Calculated mean nearest-neighbour distance, Poisson's ratio and formation energy of crystals of space group Amm2

The table lists the mean nearest-neighbour distance, Poisson's ratio and formation energy of 9 crystals of space group Amm2, calculated with MACE-MPA-0 in MACE 0.3.16.

```
crystal     mean nearest-neighbour distance (Å)  Poisson's ratio  formation energy (eV/atom)
Al3BSb2As2                                2.370           0.3143                      -0.042
NbW2Mo3                                   2.733           0.3331                      -0.051
TaNbW                                     2.801           0.3805                      -0.053
Ni3Cu3Sn2                                 2.572           0.3330                      -0.091
AlCd2AgTe4                                2.737           0.3525                      -0.411
Ti5NiSi2B                                 2.401           0.2535                      -0.681
Zn3CdO4                                   2.015           0.3705                      -1.430
CaZn3O4                                   2.029           0.3871                      -1.864
SrTi2PbO6                                 1.995           0.2487                      -2.888
```

At -0.042 eV/atom, the formation energy of Al3BSb2As2 is the highest. At -2.888 eV/atom, that of SrTi2PbO6 is the lowest. As a tendency, the mean nearest-neighbour distance is larger where the formation energy is higher. An exception: Al3BSb2As2 has a higher formation energy than AlCd2AgTe4 (-0.042 eV/atom against -0.411 eV/atom), and still its mean nearest-neighbour distance of 2.370 Å is smaller than that of AlCd2AgTe4, 2.737 Å. Split the table: 3 crystals contain oxygen, with a mean formation energy of -2.061 eV/atom. The others average -0.222 eV/atom.